# Density and volume per atom in a set of crystals of space group I4/mmm

In the following table I have gathered the density and volume per atom of 6 crystals of space group I4/mmm, which were obtained from PBE calculations carried out in VASP. The column for mean atomic mass follows from the formula alone and is therefore not a calculated result.

```json
[
  {"crystal": "RuS2", "density (g/cm³)": 4.9, "volume per atom (Å³)": 18.6, "mean atomic mass (u)": 55},
  {"crystal": "MgCd3S4", "density (g/cm³)": 5.0, "volume per atom (Å³)": 20.2, "mean atomic mass (u)": 61},
  {"crystal": "Ge5P", "density (g/cm³)": 4.7, "volume per atom (Å³)": 23.1, "mean atomic mass (u)": 66},
  {"crystal": "Ge3Se", "density (g/cm³)": 5.9, "volume per atom (Å³)": 20.7, "mean atomic mass (u)": 74},
  {"crystal": "ZnBe2Te5", "density (g/cm³)": 6.3, "volume per atom (Å³)": 23.6, "mean atomic mass (u)": 90},
  {"crystal": "Zr", "density (g/cm³)": 6.5, "volume per atom (Å³)": 23.1, "mean atomic mass (u)": 91}
]
```

Crystals with a higher mean atomic mass tend to have a larger volume per atom as well, although this is a general tendency and not a strict rule. One exception can be seen when comparing Ge3Se with Ge5P. Although Ge3Se has the higher mean atomic mass (74 u against 66 u), its volume per atom of 20.7 Å³ is smaller than that of Ge5P, which is 23.1 Å³. The volume per atom ranges from 18.6 Å³ for RuS2, which has the smallest volume per atom, up to 23.6 Å³ for ZnBe2Te5, which has the largest volume per atom.